**Volumes per atom of crystals that contain nitrogen**

The workflow computed volumes per atom for 18 crystals that contain nitrogen. It used PBEsol as the method and VASP as the program. The results are collected in the following table. The mean atomic mass is fixed by the composition. The calculations play no part in it.

| crystal | structure | mean atomic mass (u) | volume per atom (Å³) |
|---|---|---|---|
| Hf2N | P4_2/mnm | 123.7 | 15.00 |
| LuN | rock salt | 94.5 | 13.06 |
| CsN | P4/mmm | 73.5 | 23.21 |
| HfTaNO3 | Pmm2 | 70.2 | 10.69 |
| Ba2Ni3N2 | Aea2 | 68.4 | 19.02 |
| CaIrN2 | R-3m | 65.1 | 11.35 |
| RuN | zinc blende | 57.5 | 11.39 |
| Ga2PN | R3m | 46.1 | 15.74 |
| Ga3AlN4 | Cm | 36.5 | 11.12 |
| LaB2N3 | P-3m1 | 33.8 | 8.64 |
| TiNCl | Pmmn | 32.4 | 17.25 |
| GaAlN2 | Pmn2_1 | 31.2 | 10.90 |
| NaTi2N3 | P-3m1 | 26.8 | 10.46 |
| ScAl3N4 | P-1 | 22.7 | 10.61 |
| AlN | P6_3mc | 20.5 | 10.47 |
| AlN | CsCl type | 20.5 | 8.71 |
| C3N4 | P-43m | 13.2 | 5.77 |
| BN | P3m1 | 12.4 | 5.87 |

- Of all crystals in the table, CsN has the largest volume per atom, with 23.21 Å³. C3N4 has the smallest, with 5.77 Å³.
- As a rule, the volume per atom is larger in crystals whose mean atomic mass is higher.
- Compare HfTaNO3 with TiNCl. The mean atomic mass is 70.2 u for HfTaNO3 and 32.4 u for TiNCl, so it is higher for HfTaNO3. The volume per atom is 10.69 Å³ for HfTaNO3 and 17.25 Å³ for TiNCl, which is smaller for HfTaNO3.